**Calculated elastic constant C13, mean nearest-neighbour distance and elastic constant C12, crystals that contain arsenic**

The table lists the elastic constant C13, mean nearest-neighbour distance and elastic constant C12 of 13 crystals that contain arsenic. All values were calculated with PET-OMat-S+D3(BJ) in UPET.

```
crystal       structure  C13 (GPa)  mean nearest-neighbour distance (Å)  C12 (GPa)
Cs4CdAsP            R3m       6.68                                3.117       9.13
Rb4CdAsP            R3m       7.78                                3.028       8.94
GeSnAs2             R3m       8.06                                2.602      19.01
Na3AsS4         P-42_1c       9.49                                2.434       7.04
BaSr2AsP           P4mm      19.63                                2.966      10.54
As2Te2S            R-3m      22.33                                2.748      28.45
Ga4In2Sb3As3       P3m1      28.12                                2.549      35.32
ScAsTeSe2           R3m      28.28                                2.716      29.38
B2SbAs             P3m1      29.36                                2.121      58.07
GaAlAs2             R3m      35.24                                2.455      43.48
Ga2CdSnAs4        I-42m      48.79                                2.521      49.47
AlGa4As5            I-4      49.65                                2.457      40.86
Ga3AsN4            P3m1      65.54                                1.960     103.28
```

The elastic constant C13 was highest for Ga3AsN4 and lowest for Cs4CdAsP, with values of 65.54 GPa and 6.68 GPa. A higher elastic constant C12 tended to go with a higher elastic constant C13 in this table. Not every pair followed it. B2SbAs had a higher elastic constant C12 than AlGa4As5 (58.07 GPa against 40.86 GPa), but an elastic constant C13 of 29.36 GPa, which was lower than the 49.65 GPa of AlGa4As5. Of the crystals in the table, 5 contain gallium. Their mean elastic constant C13 was 45.47 GPa, against 16.45 GPa for the others.